### Calculated lattice parameter a, isotopically pure lattice thermal conductivity at 300 K and density for crystals of space group I-42m

Calculations with PET-OMat-S in UPET give the lattice parameter a, isotopically pure lattice thermal conductivity at 300 K and density shown here. The set holds 11 crystals of space group I-42m. Unlike the other values, the mean atomic mass is not computed. It is read off the formula.

| crystal | a (Å) | mean atomic mass (u) | lattice thermal conductivity at 300 K, single isotopes (W/(m K)) | density (g/cm³) |
|---|---|---|---|---|
| Si7C | 5.20 | 26 | 87 | 2.494 |
| Si7Ge | 5.50 | 34 | 59 | 2.691 |
| Si7Sn | 5.61 | 39 | 40 | 2.977 |
| AlGa3P4 | 5.51 | 45 | 47 | 3.580 |
| MgAl2Se4 | 5.51 | 56 | 11 | 3.617 |
| AlGa2InP4 | 5.61 | 51 | 31 | 3.797 |
| GaAl3As4 | 5.74 | 56 | 36 | 3.958 |
| Ga3InP4 | 5.62 | 56 | 44 | 4.195 |
| Al3GaSb4 | 6.23 | 80 | 28 | 4.384 |
| Cu2ZnSnS4 | 5.45 | 55 | 9 | 4.487 |
| AlGa2InAs4 | 5.85 | 73 | 17 | 4.804 |

Of all the crystals here, Si7C has the highest isotopically pure lattice thermal conductivity at 300 K. Its value is 87 W/(m K). The lowest isotopically pure lattice thermal conductivity at 300 K is that of Cu2ZnSnS4, 9 W/(m K). Crystals with a higher density mostly have a lower isotopically pure lattice thermal conductivity at 300 K. The trend is not strict.

One exception is Ga3InP4 compared with MgAl2Se4. The density of Ga3InP4 is higher (4.195 g/cm³ against 3.617 g/cm³). Its isotopically pure lattice thermal conductivity at 300 K, 44 W/(m K), is still higher than the 11 W/(m K) of MgAl2Se4. Group the crystals by whether they contain silicon. There are 3 that do, with a mean isotopically pure lattice thermal conductivity at 300 K of 62 W/(m K). The others have a mean of 28 W/(m K). Compare AlGa3P4 with MgAl2Se4. Their density values, 3.580 g/cm³ and 3.617 g/cm³, nearly match. Their isotopically pure lattice thermal conductivity at 300 K values, 47 W/(m K) and 11 W/(m K), clearly do not.